## Results for crystals with the cubic perovskite structure: minimum direct gaps

In this table you will find 10 crystals with the cubic perovskite structure. I computed their minimum direct gaps with PBE0@PBE, running GPAW. The geometries used here come from an earlier relaxation with PBEsol, which is a different method. Unlike the other values, the mean atomic mass follows from the chemical formula and not from the calculations.

```
crystal  minimum direct gap (eV)  mean atomic mass (u)
CsCaF3                      10.2                  46.0
NaNbO3                       5.0                  32.8
SrZrO3                       6.3                  45.4
BaLiCl3                      6.4                  50.1
KNbO3                        4.7                  36.0
BaZrO3                       6.0                  55.3
LaAlO3                       6.0                  42.8
HfSnO3                       3.4                  69.0
LiNbO3                       5.0                  29.6
RbNbO3                       4.5                  45.3
```

The minimum direct gap ranges from 3.4 eV for HfSnO3 up to 10.2 eV for CsCaF3. If there is a connection between mean atomic mass and minimum direct gap in these crystals, the table does not show it clearly. With 46.0 u and 45.3 u, CsCaF3 and RbNbO3 are almost equal in mean atomic mass. Their minimum direct gap, however, is 10.2 eV and 4.5 eV.